**Crystals that contain iridium: density, transverse speed of sound and longitudinal speed of sound**

The following 10 crystals that contain iridium are listed with their density, transverse speed of sound and longitudinal speed of sound, as calculated with HSE06 in the unnamed program.

| crystal | density (g/cm³) | transverse speed of sound (km/s) | longitudinal speed of sound (km/s) |
|---|---|---|---|
| SrIrAs (P6_3/mmc) | 8.459 | 2.114 | 4.08 |
| InIrO4 (I4_1md) | 8.831 | 2.860 | 5.96 |
| IrRuO4 (I4_1md) | 9.582 | 3.517 | 6.99 |
| NiIrSi2 (Pmc2_1) | 9.825 | 3.207 | 5.92 |
| ZrMnIrGe (F-43m) | 11.535 | 3.029 | 5.55 |
| CoIr2Sn3 (Cmmm) | 11.879 | 2.700 | 4.88 |
| Ti2Co3Ir3 (R-3m) | 13.773 | 3.452 | 6.02 |
| Cu2Ir (CdI2 type) | 13.780 | 2.553 | 4.86 |
| LiIr2Si (Heusler) | 14.668 | 3.201 | 5.62 |
| Ir3Ge (I4/mcm) | 19.150 | 2.682 | 5.14 |

The longitudinal speed of sound ranges from 4.08 km/s for SrIrAs to 6.99 km/s for IrRuO4. Crystals with a higher longitudinal speed of sound tend to have a higher transverse speed of sound as well. The trend does not hold everywhere. Compared with LiIr2Si, InIrO4 has a higher longitudinal speed of sound (5.96 km/s against 5.62 km/s), but its transverse speed of sound is lower (2.860 km/s against 3.201 km/s). With 5.96 km/s and 6.02 km/s, InIrO4 and Ti2Co3Ir3 are nearly matched in longitudinal speed of sound. In transverse speed of sound, however, they differ clearly: 2.860 km/s for InIrO4 and 3.452 km/s for Ti2Co3Ir3.